## Results for crystals that contain sodium: volume per atom and density

In the table below are the volume per atom and density of 11 crystals that contain sodium. These values were not taken from elsewhere but calculated by us with PBE in VASP 6.6.1.

<table>
<tr><th>crystal</th><th>structure</th><th>volume per atom (Å³)</th><th>density (g/cm³)</th></tr>
<tr><td>NaTa3O2</td><td>P6/mmm</td><td>14.85</td><td>11.1</td></tr>
<tr><td>NaW</td><td>P4/mmm</td><td>20.14</td><td>8.5</td></tr>
<tr><td>Na4CdIr</td><td>F-43m</td><td>21.46</td><td>5.1</td></tr>
<tr><td>Na3LaO3</td><td>I4mm</td><td>17.90</td><td>3.4</td></tr>
<tr><td>NaSnS3</td><td>P6_3/mmc</td><td>25.39</td><td>3.1</td></tr>
<tr><td>Na6HF5</td><td>P-3m1</td><td>13.14</td><td>2.5</td></tr>
<tr><td>Na4SeS</td><td>P4/mmm</td><td>25.22</td><td>2.2</td></tr>
<tr><td>BaNaMg6</td><td>Amm2</td><td>28.95</td><td>2.2</td></tr>
<tr><td>Na2P</td><td>I4/mmm</td><td>21.51</td><td>2.0</td></tr>
<tr><td>BaNa3</td><td>Cu3Au type</td><td>46.59</td><td>1.8</td></tr>
<tr><td>Na3Cl2</td><td>P-3m1</td><td>27.32</td><td>1.7</td></tr>
</table>

On the whole, crystals with a higher density tend to have a smaller volume per atom, although the trend is not without exceptions. The comparison between NaW and Na6HF5 runs the other way. Although the density of NaW is higher, at 8.5 g/cm³ against 2.5 g/cm³, its volume per atom is larger, at 20.14 Å³ against 13.14 Å³. Density is the mean atomic mass divided by the volume per atom, so NaW can take up more room per atom than Na6HF5 and still be denser, as long as its atoms are heavy enough. This is the case here, with a mean atomic mass of 103 u for NaW compared with 19 u for Na6HF5. NaSnS3 and Na2P form a further exception: NaSnS3 has the higher density of the two (3.1 g/cm³ against 2.0 g/cm³), yet its volume per atom of 25.39 Å³ is larger than the 21.51 Å³ of Na2P. The comparison between NaSnS3 and Na2P is decided by atomic mass. The atoms of NaSnS3 occupy more volume, but with a mean mass of 48 u against 26 u they are heavy enough that NaSnS3 ends up the denser crystal, since density is the mean atomic mass divided by the volume per atom. Among these crystals, NaTa3O2 has the highest density, at 11.1 g/cm³, while Na3Cl2 has the lowest, at 1.7 g/cm³.

Volumes calculated with PBE tend to be a little larger than measured ones, which makes the resulting densities slightly too low.